# Minimum optical phonon frequency and volume per atom of crystals that contain arsenic

Calculations with revPBE+D3(BJ) in CP2K provide the minimum optical phonon frequency and volume per atom of the 12 crystals that contain arsenic compiled below.

| crystal | structure | min. optical phonon at Γ (cm⁻¹) | volume per atom (Å³) |
|---|---|---|---|
| As2Te2S | R3m | 16 | 23.50 |
| In2SbAs | P-4m2 | 32 | 31.45 |
| AlInBiAs | Pm | 35 | 29.40 |
| SiPbAs2 | R3m | 36 | 27.32 |
| As2Te3 | C2/m | 49 | 26.85 |
| In2AsP | P-4m2 | 50 | 26.79 |
| AlInAsP | P3m1 | 58 | 23.66 |
| As2Se3 | C2/m | 62 | 22.04 |
| Al3B2As3P2 | Imm2 | 66 | 17.48 |
| Al3As2P | P3m1 | 66 | 21.33 |
| BAs | wurtzite | 134 | 13.25 |
| Al2AsP | R-3m | 161 | 16.24 |

The volume per atom of In2SbAs, 31.45 Å³, is the largest volume per atom in the set. At the other end lies BAs, with 13.25 Å³. The data show a tendency for the minimum optical phonon frequency to be lower in crystals whose volume per atom is larger.

Comparing SiPbAs2 with As2Te2S gives a counterexample. The volume per atom of SiPbAs2 (27.32 Å³) exceeds that of As2Te2S (23.50 Å³), while the minimum optical phonon frequency of SiPbAs2 (36 cm⁻¹) is higher than that of As2Te2S (16 cm⁻¹). The mean volume per atom is 27.82 Å³ among the 4 crystals that contain indium and 21.00 Å³ among the remainder.